The following table holds calculated values. It gives the distance to the site's neighbours and substitution energy for 13 indium-doped crystals. The calculations used LDA in GPAW 26.7.0.

| crystal | crystal structure | defect | mean distance to neighbours (Å) | substitution energy (eV) |
|---|---|---|---|---|
| SnO2 | P4_2/mnm | In-doped, +3% biaxial strain in the (001) plane, cell of 24 atoms | 2.14 | 2.39 |
| ZnCdSeS | P3m1 | In-doped, cell of 36 atoms | 2.56 | 1.05 |
| TiS2 | – | In-doped, sheet, cell of 36 atoms | 2.57 | 3.92 |
| SiGe3 | C2/m | In-doped, +1% biaxial strain in the (11-20) plane, cell of 32 atoms | 2.53 | 0.52 |
| SiC | zinc blende | In-doped, cell of 54 atoms | 2.10 | 4.38 |
| SiGe | R-3m | In-doped, cell of 28 atoms | 2.53 | 0.96 |
| LiMg2Ga | Heusler | In-doped, cell of 32 atoms | 2.88 | 0.69 |
| ZnCd3S4 | P-43m | In-doped, cell of 32 atoms | 2.50 | 0.93 |
| Ge6SnPb | P3m1 | In-doped, cell of 32 atoms | 2.60 | 0.04 |
| Si3Ge3N8 | R3 | In-doped, cell of 28 atoms | 2.04 | 2.61 |
| Ge2SnTe2Se | P3m1 | In-doped, cell of 24 atoms | 3.02 | -0.18 |
| Ti4AlGeC2 | P-6m2 | In-doped, cell of 32 atoms | 2.91 | 0.81 |
| BaCdAsF | P4/nmm | In-doped, cell of 32 atoms | 2.95 | 0.78 |

Crystals with a higher substitution energy mostly have a smaller distance to the site's neighbours. In-doped TiS2 and In-doped ZnCd3S4 go against this tendency. The substitution energy of In-doped TiS2 is higher, at 3.92 eV against 0.93 eV. Yet its distance to the site's neighbours is larger, at 2.57 Å against 2.50 Å. Another counterexample involves In-doped Ti4AlGeC2 and In-doped SiGe3. Of the two, In-doped Ti4AlGeC2 has the higher substitution energy: 0.81 eV, while In-doped SiGe3 has 0.52 eV. Still, In-doped Ti4AlGeC2 has a distance to the site's neighbours of 2.91 Å, which is larger than the 2.53 Å of In-doped SiGe3.